What the table holds is the density and Debye temperature of 6 crystals that contain lithium, and every value comes from a PBE+D3(BJ) calculation run in GPAW.

| crystal | density (g/cm³) | elastic Debye temperature (K) |
|---|---|---|
| LiI (rock salt) | 4.4 | 221 |
| LiBiSCl2 (Cmcm) | 5.0 | 248 |
| LiBr (rock salt) | 3.7 | 293 |
| Li5GaTeN2 (P4/mmm) | 3.2 | 369 |
| LiCl (rock salt) | 2.2 | 456 |
| LiBeP (P4/nmm) | 2.1 | 697 |

On the whole, Debye temperature and density pull in opposite directions, in the sense that crystals whose Debye temperature is higher mostly have a lower density. One exception is LiBiSCl2 against LiI: LiBiSCl2 has the higher Debye temperature (248 K against 221 K), yet its density is higher, 5.0 g/cm³ against 4.4 g/cm³. If we look down the density column, LiBiSCl2 has the highest density, 5.0 g/cm³, while LiBeP has the lowest density, 2.1 g/cm³.